**Volume per atom, elastic constant C11, density and elastic constant C12 for a set of elemental crystals**

This table holds 6 elemental crystals. The volume per atom, elastic constant C11, density and elastic constant C12 shown for each were calculated with PBEsol+SOC in VASP.

| crystal | structure | volume per atom (Å³) | C11 (GPa) | density (g/cm³) | C12 (GPa) |
|---|---|---|---|---|---|
| Li | bcc | 20.5 | 14.7 | 0.56 | 13.02 |
| Mg | bcc | 22.4 | 36.7 | 1.80 | 37.73 |
| Ag | bcc | 16.7 | 109.3 | 10.70 | 118.64 |
| Na | bcc | 36.3 | 8.9 | 1.05 | 7.52 |
| Pb | fcc | 30.1 | 53.1 | 11.45 | 42.30 |
| Li | fcc | 20.1 | 16.3 | 0.57 | 12.72 |

Crystals with a higher elastic constant C11 mostly have a higher elastic constant C12 as well. Not every pair fits. The elastic constant C12 of Li (fcc) is lower than that of Li (bcc) (12.72 GPa against 13.02 GPa), although the elastic constant C11 of Li (fcc) is higher (16.3 GPa against 14.7 GPa). Of all entries, Ag has the highest elastic constant C11, at 109.3 GPa, and Na the lowest, at 8.9 GPa.